Point defects in crystals that contain gallium: outward shift of the neighbours, defect formation energy and maximum shift of a host atom from calculation

Each of the 11 point defects in crystals that contain gallium in this table has its outward shift of the neighbours, defect formation energy and maximum shift of a host atom from a MACE-MPA-0 calculation run in MACE.

```
crystal	crystal structure	defect	mean outward shift of neighbours (Å)	defect formation energy (eV)	max. shift of a host atom (Å)
AlGaCu2S4	I-4	Cu-on-Al antisite, cell of 32 atoms	0.00	2.188	0.081
Mg2Al3GaO8	R-3m	O vacancy (next to 3 Al and 1 Mg), cell of 27 atoms	-0.05	7.823	0.171
Al4GaSb5	Imm2	Sb-on-Al antisite (site 1 of 2), cell of 30 atoms	0.20	1.136	0.206
Li2Zn2GaSb	Pm	Ga-on-Sb antisite (next to 6 Li and 5 Zn), cell of 36 atoms	-0.11	0.293	0.233
GaAlN2	P3m1	Ga vacancy, cell of 35 atoms	0.18	6.247	0.271
Ga6Te3SeS2	–	S vacancy, sheet, cell of 35 atoms	-0.29	2.605	0.297
Nb3Ga2	P4/mbm	Nb vacancy (6-fold site), cell of 29 atoms	-0.19	1.815	0.299
Al2Ga2InAs5	R3m	As vacancy (next to 1 Ga and 3 In), cell of 29 atoms	-0.47	1.263	0.552
GaIn3Sb3P	Pmm2	Sb vacancy (site 1 of 3), cell of 31 atoms	-0.63	1.676	0.830
Ga2AsP	Cm	P vacancy, −0.75% biaxial strain in the (11-20) plane, cell of 35 atoms	-0.41	2.382	0.918
GaInSe2	–	Ga vacancy, sheet, cell of 47 atoms	-0.33	1.664	1.015
```

Where the outward shift of the neighbours is larger, the maximum shift of a host atom is usually smaller. One pair that goes against it is the Sb-on-Al antisite in Al4GaSb5 and the Cu-on-Al antisite in AlGaCu2S4. Although the Sb-on-Al antisite in Al4GaSb5 has the larger outward shift of the neighbours, 0.20 Å compared with 0.00 Å, its maximum shift of a host atom of 0.206 Å is larger than the 0.081 Å of the Cu-on-Al antisite in AlGaCu2S4. The Ga vacancy in GaAlN2 and the O vacancy in Mg2Al3GaO8 also go against the trend: the Ga vacancy in GaAlN2 has the larger outward shift of the neighbours, 0.18 Å against -0.05 Å, yet its maximum shift of a host atom is larger than that of the O vacancy in Mg2Al3GaO8, 0.271 Å against 0.171 Å. All defects here carry no charge. Their energies assume that atoms are exchanged with the pure elements.